## Results for films that contain oxygen: electron affinity, band gap and ionisation energy

Calculations with PBEsol in Quantum ESPRESSO 7.5 gave the electron affinity, band gap and ionisation energy of the 6 films that contain oxygen listed here. The crystal structures had been relaxed with LDA before these calculations.

```
crystal        crystal structure    film  electron affinity (eV)  band gap (eV)  ionisation energy (eV)
TiO2(110)               I4_1/amd   6.6 Å                     4.2          2.242                   6.474
SiO2(110)                 C222_1  12.9 Å                     4.4          2.383                   6.826
CaZrO3(11-20)               P3m1   3.5 Å                     1.8          3.717                   5.518
GeO2(0001)                P3_121   7.5 Å                     5.2          2.970                   8.169
HfSnO4(100)                 Cmmm  13.4 Å                     5.9          1.574                   7.504
Ta2O5(010)                  Cmmm  19.3 Å                     4.7          0.962                   5.616
```

At 5.9 eV, HfSnO4(100) showed the largest electron affinity of the table. CaZrO3(11-20) showed the smallest electron affinity, at 1.8 eV. Crystals with a higher ionisation energy mostly had a larger electron affinity as well. TiO2(110) and Ta2O5(010) did not follow this tendency. TiO2(110) had the higher ionisation energy of the two (6.474 eV against 5.616 eV), but its electron affinity of 4.2 eV was smaller than the 4.7 eV of Ta2O5(010). The ionisation energy of CaZrO3(11-20) (5.518 eV) was close to that of Ta2O5(010) (5.616 eV). Their electron affinity, however, was clearly different, at 1.8 eV and 4.7 eV.